# Ionisation energy, electron affinity and minimum direct gap of films that contain magnesium

Using VASP with HSE03, the ionisation energy, electron affinity and minimum direct gap were calculated for 15 films that contain magnesium, and the results are collected in the table below. A separate method, PBEsol, was used to relax the crystal structures before these calculations were made.

| crystal | crystal structure | film | ionisation energy (eV) | electron affinity (eV) | minimum direct gap (eV) |
|---|---|---|---|---|---|
| Mg3Bi2(11-20) | P-3m1 | 4.7 Å | 4.7 | 3.438 | 1.261 |
| MgHg2SeS2(100) | I-4m2 | 6.3 Å | 5.8 | 4.127 | 1.712 |
| Mg2SeS(11-20) | R-3m | 9.4 Å | 5.3 | 3.538 | 1.762 |
| MgZnHgTe3(100) | Imm2 | 11.2 Å | 5.6 | 3.766 | 1.796 |
| YbMg2Sb2(0001) | P-3m1 | 22.2 Å | 4.1 | 2.659 | 2.216 |
| MgGeN2(100) | Pna2_1 | 13.8 Å | 5.5 | 3.112 | 2.414 |
| MgZn3O4(11-20) | P3m1 | 8.1 Å | 6.8 | 3.751 | 3.071 |
| SrMgTi2O6(0001) | – | 9 Å, Sr at the surface | 4.0 | 0.833 | 3.261 |
| Mg4CdS5(100) | I-4m2 | 8.1 Å | 6.7 | 3.217 | 3.461 |
| MgTi2GeO6(0001) | – | 9 Å, Ge at the surface | 6.7 | 3.365 | 3.544 |
| MgZnO2(110) | P4/mmm | 4.2 Å | 5.4 | 2.866 | 3.898 |
| MgTi2SnO6(0001) | – | 9 Å, Sn at the surface | 6.4 | 2.592 | 3.957 |
| MgO(10-10) | wurtzite | 5.7 Å | 6.5 | 2.373 | 4.258 |
| Mg2BrCl3(11-20) | P-6m2 | 4.3 Å | 7.8 | 3.109 | 4.658 |
| MgTiO3(0001) | R-3 | 18.5 Å | 6.9 | 1.881 | 5.012 |

The largest minimum direct gap is found for MgTiO3(0001) and the smallest for Mg3Bi2(11-20), with values of 5.012 eV and 1.261 eV. As a rough trend, the electron affinity is smaller for crystals whose minimum direct gap is larger. An exception is Mg2BrCl3(11-20): its minimum direct gap is larger than that of SrMgTi2O6(0001) (4.658 eV against 3.261 eV), yet its electron affinity is larger (3.109 eV against 0.833 eV). MgTi2GeO6(0001) and YbMg2Sb2(0001) also go against the tendency. Although MgTi2GeO6(0001) has a larger minimum direct gap than YbMg2Sb2(0001), at 3.544 eV versus 2.216 eV, the electron affinity of MgTi2GeO6(0001) is larger, with 3.365 eV against 2.659 eV for YbMg2Sb2(0001). The 7 crystals that contain oxygen have a mean minimum direct gap of 3.857 eV, while the others have a mean minimum direct gap of 2.410 eV.